Exercise: defect formation energy and maximum gap near the Fermi level across point defects in crystals that contain sulfur

The table below lists the calculated defect formation energy and maximum gap near the Fermi level of 8 point defects in crystals that contain sulfur, obtained with r2SCAN+D3(BJ) in VASP.

| crystal | crystal structure | defect | defect formation energy (eV) | max. gap near the Fermi level (eV) |
|---|---|---|---|---|
| SiS2 | Ibam | S-on-Si antisite, cell of 36 atoms | 1.9 | 2.3 |
| HfS2 | CdI2 type | S vacancy, cell of 26 atoms | 1.7 | 1.6 |
| AlGa7Se5S3 | P3m1 | S-on-Se antisite (site 5 of 5), cell of 48 atoms | −0.3 | 1.6 |
| Ga2SeS | R3m | Ga-on-S antisite, cell of 28 atoms | 3.6 | 0.9 |
| HfPtS4 | C2/m | Hf vacancy, cell of 35 atoms | 7.8 | 0.6 |
| Sb4Se3S3 | P2_1/m | Sb vacancy (next to 5 S and 1 Se), cell of 39 atoms | 2.9 | 0.6 |
| Hf2PtS6 | P-3m1 | Pt vacancy, cell of 35 atoms | 4.1 | 0.5 |
| HfSnS4 | P-3m1 | Sn-on-Hf antisite, cell of 24 atoms | 4.5 | 0.4 |

Reading down the column, the Hf vacancy in HfPtS4 has the highest defect formation energy, 7.8 eV, and the S-on-Se antisite in AlGa7Se5S3 the lowest, −0.3 eV. Next, set defect formation energy against maximum gap near the Fermi level. On the whole, the crystals with a higher defect formation energy are those with a smaller maximum gap near the Fermi level. Compare the S-on-Si antisite in SiS2 with the S-on-Se antisite in AlGa7Se5S3. With 1.9 eV against −0.3 eV, the S-on-Si antisite in SiS2 has the higher defect formation energy, and still its maximum gap near the Fermi level is larger: 2.3 eV against 1.6 eV. Averaged over the 4 crystals that contain hafnium, the defect formation energy comes to 4.5 eV, compared with 2.0 eV for the rest.

All defects here are neutral. Their energies refer to atoms exchanged with the pure elements.